Here are 6 crystals that contain lead. We calculated their elastic constant C12, elastic constant C13, elastic constant C11 and density with LDA, using SIESTA.

\begin{tabular}{lrrrrr}
\hline
crystal & structure & C12 (GPa) & C13 (GPa) & C11 (GPa) & density (g/cm³) \\
\hline
GePbC2 & P-4m2 & 28.6 & 87.0 & 280.2 & 8.6 \\
SiPbC2 & R3m & 78.1 & 59.9 & 293.5 & 7.7 \\
GePbC2 & P-6m2 & 155.2 & 15.3 & 317.0 & 7.3 \\
MgPbSe2 & R-3m & 37.9 & 46.9 & 101.5 & 6.7 \\
PbSnS2 & R-3m & 32.0 & 51.0 & 111.2 & 6.6 \\
MgPbS2 & P3m1 & 34.0 & 36.1 & 54.1 & 4.5 \\
\hline
\end{tabular}

Now compare the density with the elastic constant C11. A higher density mostly comes with a higher elastic constant C11. Here's an exception. The density of GePbC2 (P-4m2), 8.6 g/cm³, is higher than the 7.3 g/cm³ of GePbC2 (P-6m2). Even so, the elastic constant C11 of GePbC2 (P-4m2) is lower: 280.2 GPa, where GePbC2 (P-6m2) has 317.0 GPa. Split the table. The 3 crystals that contain carbon have a mean density of 7.9 g/cm³. The others have 5.9 g/cm³. The density runs from 4.5 g/cm³ for MgPbS2 up to 8.6 g/cm³ for GePbC2 (P-4m2). LDA volumes usually come out a bit below measured ones. So expect densities a bit too high.